For 9 crystals of space group P4/nmm that contain chlorine, minimum direct gap and lattice parameter a were computed at the r2SCAN level with GPAW, as listed below.

| crystal | minimum direct gap (eV) | a (Å) |
|---|---|---|
| GeClF | 3.25 | 3.6842 |
| PbHCl | 2.62 | 4.0350 |
| PbClF | 3.87 | 4.1003 |
| SrClF | 6.52 | 4.1216 |
| BaClF | 5.96 | 4.4099 |
| CsCuCl2 | 2.14 | 4.8412 |
| CsLiCl2 | 6.11 | 4.9042 |
| PbBrCl | 3.29 | 4.9253 |
| CsAgCl2 | 3.11 | 5.0645 |

Of all entries, CsAgCl2 reaches the largest lattice parameter a (5.0645 Å), while GeClF has the smallest (3.6842 Å). No clear relation between lattice parameter a and minimum direct gap appears in this table.